Computed density and volume per atom of selected crystals of two elements

We calculated the density and volume per atom of 11 crystals of two elements with PBE, using VASP. The results are collected in the table. Unlike the other columns, the mean atomic mass is taken from the formula, not from the calculations.

```
crystal            density (g/cm³)  volume per atom (Å³)  mean atomic mass (u)
MoH6 (Cmmm)                   2.70                   9.0                  14.6
PtB10 (P-62m)                 4.47                  10.2                  27.6
CuO (Cccm)                    5.91                  11.2                  39.8
TaNi3 (I4/mmm)               11.96                  12.4                  89.3
AlN (C2)                      2.12                  16.0                  20.5
RuS2 (CdI2 type)              5.23                  17.5                  55.1
Si4Cl (Pm-3m)                 2.34                  21.0                  29.6
Cd3S (Cu3Au type)             6.91                  22.2                  92.3
SnSe2 (fluorite)              5.62                  27.3                  92.2
Si3Br (Cmmm)                  2.24                  30.4                  41.0
Sr4Ir (Pm-3m)                 4.18                  43.1                 108.5
```

In most cases, the crystals with a larger volume per atom are also those with a higher mean atomic mass. One exception is Si4Cl. Its volume per atom is larger than that of TaNi3 (21.0 Å³ against 12.4 Å³), and still its mean atomic mass, at 29.6 u, is lower than that of TaNi3, at 89.3 u. The volume per atom ranges from 9.0 Å³ for MoH6 to 43.1 Å³ for Sr4Ir.